### Results for crystals of space group C2/m that contain palladium: density of states near the Fermi level and formation energy

Below are the density of states near the Fermi level and formation energy of 8 crystals of space group C2/m that contain palladium. They were calculated, not measured. The method was LDA, and the program was Quantum ESPRESSO.

```
crystal    DOS within 0.2 eV of the Fermi level (states/eV per atom)  formation energy (eV/atom)
FeHgPd2O4                                                        0.6                     −0.7599
NiHgPd2O4                                                        0.4                     −0.5989
CoHgPd2O4                                                        0.5                     −0.6948
Co2PdPtO4                                                        0.2                     −1.1671
MgHgPd2O4                                                        0.6                     −0.9519
Ni5Pd2                                                           1.6                      0.0573
Co3Pd4                                                           1.0                      0.0709
CoNi2Pd3                                                         1.3                      0.0954
```

No crystal in the table exceeds the formation energy of CoNi2Pd3, which is 0.0954 eV/atom. None falls below that of Co2PdPtO4, which is −1.1671 eV/atom. The formation energy and the density of states near the Fermi level tend to rise together. This holds for most, though not necessarily all, entries. NiHgPd2O4 and MgHgPd2O4 go against this tendency. NiHgPd2O4 has the higher formation energy, −0.5989 eV/atom against −0.9519 eV/atom. Yet its density of states near the Fermi level is lower, 0.4 states/eV per atom against 0.6 states/eV per atom. Taken together, the 5 crystals that contain oxygen average −0.8345 eV/atom in formation energy. The remaining crystals average 0.0745 eV/atom.